Table of mean nearest-neighbour distance and surface energy for films with (010) faces

Below are the mean nearest-neighbour distance and surface energy of 10 films with (010) faces. The values come from PET-OMAD-S calculations done in UPET, not from measurement.

| crystal | crystal structure | film | mean nearest-neighbour distance (Å) | surface energy (J/m²) |
|---|---|---|---|---|
| PbCl2(010) | Pnma | 9.0 Å | 2.769 | 0.1 |
| CuSe2(010) | Pnnm | 12.2 Å | 2.408 | 0.2 |
| BaAl2Si2(010) | Pnma | 6.4 Å | 2.609 | 0.8 |
| NbWO4(010) | Cmmm | 7.1 Å | 1.955 | 1.1 |
| GeSnN2(010) | Ima2 | 7.7 Å | 1.906 | 1.1 |
| Pt2SiGe(010) | P2_1/m | 3.6 Å | 2.409 | 1.2 |
| CaHfPt2(010) | Amm2 | 10.1 Å | 2.718 | 1.3 |
| OsP2(010) | Pnnm | 17.7 Å | 2.268 | 2.0 |
| NbPt2(010) | Immm | 9.9 Å | 2.735 | 2.8 |
| WMo(010) | Cmmm | 11.2 Å | 2.667 | 3.2 |

We see no clear connection between the mean nearest-neighbour distance and the surface energy among these crystals.